We computed the surface energy and mean nearest-neighbour distance of 13 films with (110) faces that contain vanadium with PET-MAD-S 1.6 in UPET 0.3.1. The values are listed below.

| crystal | crystal structure | film | surface energy (J/m²) | mean nearest-neighbour distance (Å) |
|---|---|---|---|---|
| CaV2O6(110) | C2/m | 6.9 Å | 0.5 | 1.7462 |
| V2Zn2O7(110) | C2/m | 5.0 Å | 0.5 | 1.7620 |
| BiVO4(110) | I4_1/amd | 10.3 Å | 0.6 | 1.7993 |
| YVO4(110) | I4_1/amd | 10.1 Å | 0.9 | 1.7998 |
| V2N(110) | I4_1/amd | 7.0 Å | 3.2 | 1.9008 |
| TiVCN(110) | P4/mmm | 6.2 Å | 1.4 | 2.0348 |
| Ti2VC2N(110) | I4mm | 6.3 Å | 1.6 | 2.0506 |
| VB(110) | rock salt | 10.6 Å | 4.0 | 2.1079 |
| VMn(110) | CsCl type | 4.0 Å | 3.5 | 2.3527 |
| V(110) | bcc | 8.5 Å | 2.6 | 2.4605 |
| TaVRu2(110) | P4/mmm | 8.3 Å | 2.8 | 2.5637 |
| VAl(110) | P4/mmm | 7.6 Å | 1.9 | 2.5974 |
| Ta2V(110) | I4/mmm | 11.2 Å | 2.6 | 2.6348 |

In most cases, a higher surface energy goes together with a larger mean nearest-neighbour distance. The trend does not hold for VB(110) and Ta2V(110). Although VB(110) has the higher surface energy of the two (4.0 J/m² against 2.6 J/m²), its mean nearest-neighbour distance is smaller than that of Ta2V(110) (2.1079 Å against 2.6348 Å). For the 4 crystals that contain oxygen, the mean surface energy comes to 0.6 J/m². The other crystals give a mean of 2.6 J/m².